We ran PBEsol calculations in SIESTA for 9 crystals of two elements. The table shows the resulting net spin moment per atom and formation energy. The column for mean atomic mass comes from the formula alone.

| crystal | structure | net moment per atom (μB) | mean atomic mass (u) | formation energy (eV/atom) |
|---|---|---|---|---|
| VO2 | fluorite | 0.3 | 27.65 | -2.282 |
| FeP | Pnma | 0.0 | 43.41 | -0.709 |
| AlFe | CsCl type | 0.4 | 41.41 | -0.302 |
| V2Te3 | P-31c | 0.7 | 96.94 | -0.273 |
| Co4Ni | C2/m | 1.4 | 58.89 | 0.010 |
| Fe5Ni3 | C2 | 1.8 | 56.91 | 0.013 |
| Ni4Pd | C2/m | 0.6 | 68.24 | 0.043 |
| CoCu | C2/m | 0.8 | 61.24 | 0.145 |
| CoCu | Amm2 | 0.8 | 61.24 | 0.164 |

In this table, formation energy and net spin moment per atom tend to rise together. CoCu (Amm2) breaks the pattern when set beside Fe5Ni3. Its formation energy is higher (0.164 eV/atom against 0.013 eV/atom). Its net spin moment per atom, however, is smaller (0.8 μB against 1.8 μB).